## Summary of volume per atom and effective electron mass in crystals that contain barium

Using SIESTA with WC, we computed volume per atom and effective electron mass for 15 crystals that contain barium. The values follow.

| crystal | volume per atom (Å³) | electron mass (mₑ) |
|---|---|---|
| BaSe2 (C2/c) | 32.23 | 0.15 |
| Ba2Se3S (Pc) | 31.31 | 0.18 |
| BaCuTeF (P4/nmm) | 21.80 | 0.32 |
| BaAu2O2 (I4_1/amd) | 18.65 | 0.32 |
| BaSrF4 (P4/mmm) | 17.78 | 0.52 |
| Ba4HfSnO8 (C2/m) | 16.42 | 0.46 |
| Ba2LaSbO6 (C2/m) | 16.18 | 0.53 |
| Ba2ZrPbO6 (P4/mmm) | 15.33 | 0.28 |
| Ba2ZrSnO6 (Fm-3m) | 14.50 | 0.44 |
| BaSrZr2O6 (Amm2) | 14.42 | 0.48 |
| BaCaZr2O6 (Amm2) | 14.36 | 0.70 |
| Ba2TiPbO6 (Fm-3m) | 14.15 | 0.36 |
| Ba2ScGaO4F2 (I4/mmm) | 13.55 | 0.46 |
| Ba3HfTi2O9 (P-3m1) | 13.13 | 0.60 |
| BaTiO3 (R3m) | 12.78 | 0.89 |

Of all entries, BaSe2 has the largest volume per atom, at 32.23 Å³, and BaTiO3 the smallest, at 12.78 Å³. Crystals whose volume per atom is larger tend to have a smaller effective electron mass. Compared with Ba2TiPbO6, BaSrF4 has a larger volume per atom (17.78 Å³, 14.15 Å³) and still a larger effective electron mass (0.52 mₑ, 0.36 mₑ). Averaged over the 11 crystals that contain oxygen, the volume per atom is 14.86 Å³. For the rest it is 25.78 Å³.